Computed Young's modulus and lattice parameter a for crystals of space group Imm2 that contain antimony

The table lists the Young's modulus and lattice parameter a of 9 crystals of space group Imm2 that contain antimony, calculated with PBEsol in VASP.

```
crystal    Young's modulus (GPa)   a (Å)
AlIn2Sb3                    60.0  4.5290
AlGaInSb3                   66.8  4.4298
In3SbAsP                    64.6  4.3632
Al5Sb3As2                   82.0  4.2240
Al3SbAs2                    89.6  4.1336
Al3SbAsP                    92.9  4.0838
Ga3SbAsP                   100.4  4.0568
Al2BSbAs2                  119.2  3.8897
B3SbAsP                    270.5  3.4162
```

The values of Young's modulus span from 270.5 GPa for B3SbAsP down to 60.0 GPa for AlIn2Sb3. A higher Young's modulus mostly goes with a smaller lattice parameter a in this table. The tendency does not hold for AlGaInSb3 and In3SbAsP. Although AlGaInSb3 has a higher Young's modulus, 66.8 GPa against 64.6 GPa, its lattice parameter a of 4.4298 Å is larger than the 4.3632 Å of In3SbAsP.